Each row of the table belongs to one of 13 crystals of space group Fm-3m and gives volume per atom, effective electron mass, density and band gap, calculated with PBE in SIESTA.

| crystal | volume per atom (Å³) | electron mass (mₑ) | density (g/cm³) | band gap (eV) |
|---|---|---|---|---|
| CaTi2SnO6 | 12.01 | 0.6 | 4.848 | 1.48 |
| BaTi2SnO6 | 12.66 | 0.6 | 5.872 | 1.49 |
| ZrTiGe2O6 | 12.83 | 0.3 | 4.923 | 1.59 |
| Sr2HfSnO6 | 14.17 | 0.3 | 6.660 | 3.52 |
| ZrSnPb2O6 | 14.48 | 0.3 | 8.260 | 2.38 |
| BaCaZr2O6 | 14.73 | 0.5 | 5.139 | 3.12 |
| Sr2ZrPbO6 | 15.19 | 0.4 | 6.226 | 2.03 |
| Ba2ZrPbO6 | 15.85 | 0.4 | 7.009 | 1.64 |
| Cs2AgSbCl6 | 32.09 | 0.4 | 3.664 | 1.41 |
| K2SnBr6 | 35.54 | 0.3 | 3.511 | 0.97 |
| Cs2AgSbBr6 | 36.90 | 0.3 | 4.386 | 0.91 |
| Cs2AgSbI6 | 44.90 | 0.2 | 4.648 | 0.44 |
| Cs2KInI6 | 48.16 | 0.3 | 4.072 | 1.15 |

Looking at the band gap alone, the range runs from 0.44 eV for Cs2AgSbI6 to 3.52 eV for Sr2HfSnO6. A tendency is clear: where the band gap is larger, the density is mostly higher too. Compare BaCaZr2O6 with Ba2ZrPbO6: BaCaZr2O6 has the larger band gap, 3.12 eV against 1.64 eV, and still its density (5.139 g/cm³) is lower than that of Ba2ZrPbO6 (7.009 g/cm³). Keep in mind that volumes from PBE are usually slightly too large, so the densities are slightly too low. Caution: some of these crystals exist only on paper, and calculations like these cannot tell whether all of them can be made.